The table lists 11 crystals of three elements with their heat capacity at 300 K, bulk modulus, mean nearest-neighbour distance and effective electron mass. We calculated these values with PBEsol, using Quantum ESPRESSO.

```
crystal                isobaric heat capacity at 300 K (J/(K·mol of atoms))  bulk modulus (GPa)  mean nearest-neighbour distance (Å)  electron mass (mₑ)
KNa3I4 (Pm-3m)                                                           26                  16                                 3.29                0.28
AlGa2As3 (I-4m2)                                                         23                  71                                 2.45                0.05
CsRbBr2 (P4/mmm)                                                         26                  13                                 3.52                0.30
YAsO4 (I4_1/amd)                                                         19                 135                                 1.81                0.47
Rb2PdC2 (P-3m1)                                                          22                  35                                 2.15                0.42
Rb4BrCl3 (Pm-3m)                                                         26                  16                                 3.31                0.40
CdPb3F8 (Pm-3m)                                                          25                  84                                 2.42                1.54
B2SbP (P-4m2)                                                            17                 132                                 2.06                0.30
ScPtSb (half-Heusler)                                                    24                 126                                 2.73                1.15
RbScSe2 (R-3m)                                                           24                  43                                 2.88                0.60
GaAlN2 (Cm)                                                              17                 196                                 1.91                0.25
```

Crystals with a higher heat capacity at 300 K tend to have a larger mean nearest-neighbour distance. The trend is not strict. An exception appears for YAsO4 and B2SbP. Their heat capacities at 300 K are 19 J/(K·mol of atoms) and 17 J/(K·mol of atoms), so the heat capacity at 300 K of YAsO4 is higher. Their mean nearest-neighbour distances are 1.81 Å and 2.06 Å, so the mean nearest-neighbour distance of YAsO4 is smaller.